Quantum ESPRESSO was used to compute the outward shift of the neighbours and defect formation energy of 9 point defects in crystals that contain silicon with PBEsol. The table collects the results.

| crystal | crystal structure | defect | mean outward shift of neighbours (Å) | defect formation energy (eV) |
|---|---|---|---|---|
| Cr6InSi | Pm-3 | Si-on-In antisite, cell of 32 atoms | −0.10 | −2.89 |
| V3Si | Pm-3n | Si-on-V antisite, cell of 32 atoms | 0.02 | −0.91 |
| CaLi4MgSi2 | R3m | Mg vacancy, cell of 31 atoms | −0.17 | 0.22 |
| Si5C | I-4m2 | C vacancy, cell of 29 atoms | 0.08 | 1.84 |
| Si2GeN4 | Cc | Ge-on-Si antisite (site 2 of 2), cell of 28 atoms | 0.09 | 2.30 |
| Ge2SiN4 | Pm | N vacancy (site 8 of 8), cell of 27 atoms | −0.12 | 2.50 |
| CaSi2 | R-3m | Si vacancy, cell of 47 atoms | −0.05 | 2.55 |
| SiPb2Se4 | P2_1/c | Si vacancy, cell of 27 atoms | 0.17 | 2.86 |
| HfSi2 | Cmcm | Hf vacancy, cell of 29 atoms | −0.13 | 3.16 |

There is no obvious pattern between the outward shift of the neighbours and the defect formation energy in these data. The Hf vacancy in HfSi2 has the highest defect formation energy in the table, at 3.16 eV. The Si-on-In antisite in Cr6InSi has the lowest, at −2.89 eV. Each defect is neutral. Its energy is given for atoms exchanged with the pure elements.